# Crystals that contain molybdenum, computed elastic constant C12 and transverse speed of sound

10 crystals that contain molybdenum are listed below with their elastic constant C12 and transverse speed of sound. All values were calculated with PET-MAD-S 1.6 in UPET.

| crystal | C12 (GPa) | transverse speed of sound (km/s) |
|---|---|---|
| W2MoN3 (P-62m) | 196.9 | 3.0 |
| W2Mo3N5 (P-6m2) | 188.5 | 3.0 |
| MoP (I4_1md) | 133.0 | 3.9 |
| Ti3MoC4 (I4/mmm) | 112.8 | 5.3 |
| Nb7Mo (Pm-3) | 95.0 | 2.4 |
| AlMo6Ge (Pm-3) | 85.8 | 3.7 |
| ZrMoSi2 (R-3m) | 85.0 | 3.1 |
| Al4CuMo (I4/mmm) | 79.6 | 3.6 |
| Li6MoO6 (R-3) | 70.6 | 4.1 |
| NaMoS3 (cubic perovskite) | 49.2 | 2.5 |

Across these crystals, the transverse speed of sound does not follow the elastic constant C12 in any clear way. The highest transverse speed of sound belongs to Ti3MoC4, at 5.3 km/s. The lowest transverse speed of sound belongs to Nb7Mo, at 2.4 km/s.